For 7 crystals of space group P312 that contain oxygen, we calculated the lattice parameter a and density with PET-OMat-S, using UPET 0.3.1. The results are collected in the table that follows. Unlike the other columns, the mean atomic mass requires no calculation of the crystal. The formula alone fixes it.

```
crystal,mean atomic mass (u),a (Å),density (g/cm³)
LaHfTaO6,66.04,5.416,7.5
LaZrTaO6,56.34,5.445,6.4
LaTiTaO6,51.52,5.253,6.2
SrBiSbO6,57.15,5.508,6.0
BaWMoO6,57.01,5.412,5.8
CaHfMoO6,45.61,5.331,5.5
SrMoSnO6,44.25,5.387,4.9
```

No crystal here exceeds SrBiSbO6 in lattice parameter a, which reaches 5.508 Å, and none falls below LaTiTaO6, at 5.253 Å. There is a general tendency in the table for a higher mean atomic mass to go along with a larger lattice parameter a. Compare LaTiTaO6 and SrMoSnO6: the mean atomic mass is higher for LaTiTaO6 (51.52 u, against 44.25 u), while the lattice parameter a is smaller (5.253 Å, against 5.387 Å). Going down a group of the periodic table for one element, as in LaTiTaO6 5.253 Å, LaZrTaO6 5.445 Å, LaHfTaO6 5.416 Å, the lattice parameter a changes without a uniform trend.